### Computed volume per atom and density for a set of crystals of space group I4_1/amd

Calculations with PBE in VASP 6.6.1 supply the volume per atom and density of the 10 crystals of space group I4_1/amd shown below. The values of mean atomic mass are taken from the formula of each crystal and were not calculated.

\begin{tabular}{lrrr}
\hline
crystal & mean atomic mass (u) & volume per atom (Å³) & density (g/cm³) \\
\hline
CaC4O4 & 16.90 & 14.0 & 2.01 \\
AlH2 & 9.67 & 10.6 & 1.51 \\
PtF2 & 77.69 & 14.3 & 9.04 \\
MgH2 & 8.77 & 11.4 & 1.27 \\
Ru & 101.07 & 15.5 & 10.83 \\
NbP & 61.94 & 16.0 & 6.42 \\
BBr2 & 56.87 & 20.1 & 4.70 \\
Br & 79.90 & 31.7 & 4.19 \\
Li2H & 4.96 & 11.7 & 0.71 \\
I & 126.90 & 43.6 & 4.84 \\
\hline
\end{tabular}

The volume per atom ranges from 10.6 Å³ for AlH2 to 43.6 Å³ for I. The volume per atom generally increases with the mean atomic mass. Where the mean atomic mass is higher, the volume per atom is for the most part larger too. The tendency does not hold for AlH2 and Li2H. With a mean atomic mass of 9.67 u, AlH2 lies above Li2H at 4.96 u, yet the volume per atom of AlH2 is smaller, with 10.6 Å³ against 11.7 Å³. Taking separately the 3 crystals that contain hydrogen, one obtains a mean volume per atom of 11.2 Å³. The remaining crystals give 22.2 Å³.